For 8 films with (110) faces, we calculated the density of states near the Fermi level and maximum atomic spin moment using LDA (VWN) as implemented in FLEUR, and the results are collected here. The geometries used here come from earlier relaxations with PBE.

\begin{tabular}{lrrrr}
\hline
crystal & crystal structure & film & DOS within 0.2 eV of the Fermi level (states/eV per atom) & max. spin moment of an atom (μB) \\
\hline
FeRu(110) & CsCl type & 10.5 Å & 1.50 & 2.8 \\
MnAlAu2(110) & Heusler & 9.0 Å & 0.50 & 4.0 \\
FeCo(110) & CsCl type & 12.1 Å & 0.75 & 2.8 \\
MnBiSb3(110) & – & 8 Å, Bi at the surface & 0.66 & 3.5 \\
NiPt(110) & P4/mmm & 7.7 Å & 1.77 & 0.7 \\
Fe2NiRu(110) & P4/mmm & 8.4 Å & 1.62 & 2.8 \\
MnFeNi2(110) & Pmmm & 8.3 Å & 0.88 & 3.6 \\
MnSb4(110) & – & 8 Å, Sb at the surface & 0.59 & 3.3 \\
\hline
\end{tabular}

As a general tendency, the density of states near the Fermi level is lower in crystals whose maximum atomic spin moment is larger. Compare MnFeNi2(110) and MnSb4(110): the maximum atomic spin moment is larger for MnFeNi2(110) (3.6 μB against 3.3 μB), while the density of states near the Fermi level of MnFeNi2(110) is higher (0.88 states/eV per atom against 0.59 states/eV per atom).